### Crystals of three elements: mean nearest-neighbour distance, band gap and density

Scope: 7 crystals of three elements. Quantities: mean nearest-neighbour distance, band gap and density. All were calculated with optB88-vdW+U in VASP.

| crystal | structure | mean nearest-neighbour distance (Å) | band gap (eV) | density (g/cm³) |
|---|---|---|---|---|
| Mn3MoO6 | R-3 | 1.988 | 0.940 | 4.9 |
| TiNbO4 | Cmmm | 2.002 | 0.000 | 5.0 |
| Cd3TeS2 | P3m1 | 2.604 | 0.000 | 5.1 |
| Mn3WO6 | R-3 | 1.989 | 1.611 | 6.1 |
| CeSnO4 | P4/mmm | 2.284 | 0.398 | 7.0 |
| CeSnO4 | P4/nmm | 2.294 | 0.606 | 7.1 |
| Hg3TeS2 | P3m1 | 2.632 | 0.000 | 7.3 |

Sorting by band gap roughly reverses the order by mean nearest-neighbour distance. A larger band gap mostly means a smaller mean nearest-neighbour distance. CeSnO4 (P4/nmm) and TiNbO4 go against this. CeSnO4 (P4/nmm) has the larger band gap (0.606 eV against 0.000 eV), yet its mean nearest-neighbour distance is larger: 2.294 Å against 2.002 Å.